**Table of crystals of two elements with their density and volume per atom**

I calculated the density and volume per atom for 9 crystals of two elements with PBEsol, using GPAW 26.7.0, and put the results in the table below. The mean atomic mass isn't a calculated result. It follows directly from the formula.

```
crystal   structure  density (g/cm³)  volume per atom (Å³)  mean atomic mass (u)
TiSe         P4/nmm              4.7                 22.52                  63.4
SiTe2     CdI2 type              5.7                 27.51                  94.4
Ti3Nb    Cu3Au type              5.8                 16.86                  59.1
TaS2      CdI2 type              7.3                 18.62                  81.7
TiAg         P4/nmm              7.8                 16.61                  77.9
InPd      rock salt              9.4                 19.53                 110.6
HfO2       fluorite             10.9                 10.70                  70.2
IrMo3         Pm-3n             13.2                 15.10                 120.0
TaRu      CsCl type             15.1                 15.51                 141.0
```

Broadly, the crystals with a higher density are the ones with a smaller volume per atom, though there are exceptions. InPd doesn't fit that tendency. Its density is higher than that of Ti3Nb (9.4 g/cm³ against 5.8 g/cm³), yet its volume per atom is larger (19.53 Å³ against 16.86 Å³). InPd has the larger volume per atom but is still the denser of the two, because its atoms are heavier on average: 110.6 u against 59.1 u for Ti3Nb. Density is mean atomic mass over volume per atom, so that accounts for it fully.